Formation energy and mean nearest-neighbour distance of crystals of space group Amm2, computed values

For 21 crystals of space group Amm2, the formation energy and mean nearest-neighbour distance given here were obtained from PBE calculations carried out with VASP 6.6.1. The mean atomic mass needs no calculation of the crystal and is obtained from the formula alone.

| crystal | formation energy (eV/atom) | mean nearest-neighbour distance (Å) | mean atomic mass (u) |
|---|---|---|---|
| In4SbAsP2 | -0.1699 | 2.641 | 89.74 |
| In3AuAs3P | -0.0854 | 2.562 | 99.65 |
| ZrTi3N2 | -1.2741 | 2.117 | 43.81 |
| Ca2TiPbO6 | -2.3083 | 2.008 | 43.12 |
| ZrHfTiCN2 | -1.4786 | 2.223 | 59.60 |
| Zr2VRu3Si3 | -0.7785 | 2.530 | 68.98 |
| Li4Fe3MoP4 | -0.6014 | 2.383 | 34.60 |
| Sr2Zr2Se5S | -1.5045 | 2.749 | 78.46 |
| Al3InN4 | -0.9377 | 1.933 | 31.47 |
| AlIn3BiP3 | -0.0253 | 2.642 | 84.17 |
| Li2TaNbO6 | -2.5473 | 1.912 | 38.37 |
| NbPb2BiO6 | -1.6839 | 2.070 | 81.23 |
| Ti3Nb2VN6 | -1.3620 | 2.128 | 38.70 |
| Zr3Hf2TiC2N4 | -1.4884 | 2.251 | 63.21 |
| CaTi2SnO6 | -2.7519 | 1.958 | 35.05 |
| LiGe2C4 | 0.5580 | 1.714 | 28.61 |
| ZnAl13Co2 | -0.0323 | 2.579 | 33.38 |
| Zr3HfSe8 | -1.0686 | 2.689 | 90.33 |
| HfCoSi4 | -0.2620 | 2.467 | 58.29 |
| NiPd3Pt2Si3 | -0.6912 | 2.418 | 94.71 |
| Ti5NiGeSn | -0.3222 | 2.627 | 61.17 |

Of all the crystals in the table, Sr2Zr2Se5S shows the largest mean nearest-neighbour distance (2.749 Å) and LiGe2C4 the smallest (1.714 Å). The mean atomic mass and the mean nearest-neighbour distance tend to rise together: where the mean atomic mass is higher, the mean nearest-neighbour distance is mostly larger too. The tendency does not hold for every pair. NbPb2BiO6 has the higher mean atomic mass (81.23 u against 33.38 u for ZnAl13Co2), yet its mean nearest-neighbour distance of 2.070 Å is smaller than that of ZnAl13Co2, at 2.579 Å. The comparison of In3AuAs3P with Sr2Zr2Se5S yields an exception too, because the mean atomic mass of In3AuAs3P is higher (99.65 u against 78.46 u) and yet its mean nearest-neighbour distance is smaller, 2.562 Å as opposed to 2.749 Å for Sr2Zr2Se5S.